We consider 16 films that contain tellurium. Their density of states near the Fermi level and work function, given in the table, are results of PBE calculations carried out in GPAW. All structures entered the calculations in the form obtained from an earlier relaxation with PBEsol.

| crystal | crystal structure | film | DOS within 0.2 eV of the Fermi level (states/eV per atom) | work function (eV) |
|---|---|---|---|---|
| Pt2TeS(10-10) | – | 7 Å, S at the surface | 0.6 | 5.6 |
| Pt2TeSe(10-10) | – | 7 Å, Se at the surface | 0.7 | 5.3 |
| PtReTe2S2(110) | Imm2 | 10.2 Å | 0.4 | 5.0 |
| NiPt2Te2Se(100) | – | 8 Å, Se at the surface | 0.4 | 4.9 |
| PtTe(11-20) | R-3m | 7.9 Å | 0.5 | 4.8 |
| SnTeSe(11-20) | P3m1 | 6.2 Å | 0.3 | 4.7 |
| NiTe2(10-10) | CdI2 type | 16.6 Å | 0.5 | 4.7 |
| InAgTeS(11-20) | R3m | 5.9 Å | 0.6 | 4.7 |
| Au2SnTe3(100) | Imm2 | 9.1 Å | 0.6 | 4.6 |
| HgTe(100) | I-4m2 | 8.8 Å | 0.4 | 4.6 |
| PdPtTe2(010) | P2_1/m | 8.0 Å | 0.4 | 4.6 |
| CrPtTe2(11-20) | P-3m1 | 8.4 Å | 0.7 | 4.6 |
| AuSbTe2(11-20) | R3m | 6.2 Å | 0.5 | 4.5 |
| CoTe(10-10) | NiAs type | 10.0 Å | 0.9 | 4.4 |
| AgSbTe2(11-20) | R-3m | 8.6 Å | 0.2 | 4.3 |
| GaInTe2(11-20) | R-3m | 6.4 Å | 0.3 | 4.3 |

Grouping the table, we obtain a mean work function of 5.1 eV for the 3 crystals that contain sulfur and of 4.6 eV for all others. No clear tendency links the density of states near the Fermi level with the work function in this set of crystals.